**Films with (001) faces that contain oxygen: minimum direct gap, electron affinity and ionisation energy**

In the following table I have gathered the minimum direct gap, electron affinity and ionisation energy of 8 films with (001) faces that contain oxygen, which were obtained from PBE calculations carried out in GPAW. For the structures, I used geometries that had been relaxed earlier with PBEsol.

| crystal | crystal structure | film | minimum direct gap (eV) | electron affinity (eV) | ionisation energy (eV) |
|---|---|---|---|---|---|
| AgAsO2(001) | C2 | 18.9 Å | 2.4 | 2.786 | 5.1 |
| LiAlO2(001) | P4_12_12 | 9.4 Å | 3.9 | 2.415 | 6.3 |
| HfO2(001) | rutile | 6.4 Å | 4.3 | 2.279 | 6.5 |
| ZrO2(001) | I4_1/amd | 13.3 Å | 3.3 | 2.762 | 5.9 |
| CO2(001) | P4_12_12 | 5.6 Å | 5.5 | 3.195 | 8.6 |
| BaLaHfBiO6(001) | – | 9 Å, Bi at the surface | 3.0 | 2.433 | 5.2 |
| TeO2(001) | P4_12_12 | 5.6 Å | 1.2 | 4.462 | 5.5 |
| YNbO4(001) | P2/c | 10.5 Å | 3.6 | 3.674 | 7.2 |

There is a tendency in the table for a higher ionisation energy to go together with a larger minimum direct gap, even if not every crystal fits it. TeO2(001) does not follow this trend, however: its ionisation energy is higher than that of AgAsO2(001) (5.5 eV against 5.1 eV), yet its minimum direct gap, 1.2 eV, is smaller than the 2.4 eV of AgAsO2(001). The two ends of the range of minimum direct gap are CO2(001), with the largest minimum direct gap of 5.5 eV, and TeO2(001), with the smallest minimum direct gap of 1.2 eV.